**Crystals of three elements: minimum direct gap, minimum optical phonon frequency, maximum zone-centre phonon frequency without LO shift and volume per atom**

Each row of the table is one of 8 crystals of three elements, and the columns give the minimum direct gap, minimum optical phonon frequency, maximum zone-centre phonon frequency without LO shift and volume per atom. These numbers were not measured but calculated, with PBE in VASP.

| crystal | minimum direct gap (eV) | min. optical phonon at Γ (cm⁻¹) | max. phonon at Γ, no LO shift (cm⁻¹) | volume per atom (Å³) |
|---|---|---|---|---|
| CsCdBr3 (P6_3/mmc) | 2.90 | 17.4 | 169 | 37.30 |
| CsGeCl3 (R3m) | 2.08 | 24.9 | 226 | 33.63 |
| Cs2BrF (R-3m) | 4.31 | 40.5 | 141 | 38.11 |
| Zn5SeS4 (R3m) | 1.46 | 49.0 | 322 | 20.85 |
| CaPdBr6 (R-3) | 0.78 | 53.1 | 227 | 30.02 |
| NaLiTe (P4/nmm) | 2.26 | 69.8 | 352 | 25.33 |
| TaAlO4 (I-4m2) | 2.52 | 168.2 | 710 | 11.77 |
| AlAsO3 (R3m) | 4.52 | 251.1 | 740 | 11.60 |

The volume per atom spans a range from 11.60 Å³ for AlAsO3 up to 38.11 Å³ for Cs2BrF. These are the smallest and largest values in the table. In this table, a larger volume per atom mostly comes with a lower maximum zone-centre phonon frequency without LO shift. We should read this as a tendency, since not every pair of crystals follows it. One exception is given by NaLiTe and Zn5SeS4, with values of volume per atom of 25.33 Å³ and 20.85 Å³ and values of maximum zone-centre phonon frequency without LO shift of 352 cm⁻¹ and 322 cm⁻¹. Here the crystal with the larger volume per atom, NaLiTe, has the higher maximum zone-centre phonon frequency without LO shift. We can split the table into two groups. The 3 crystals that contain caesium have an average volume per atom of 36.35 Å³, and the other crystals average 19.91 Å³. Keep in mind that densities from PBE are usually slightly too low, because the volumes it gives are slightly larger than measured.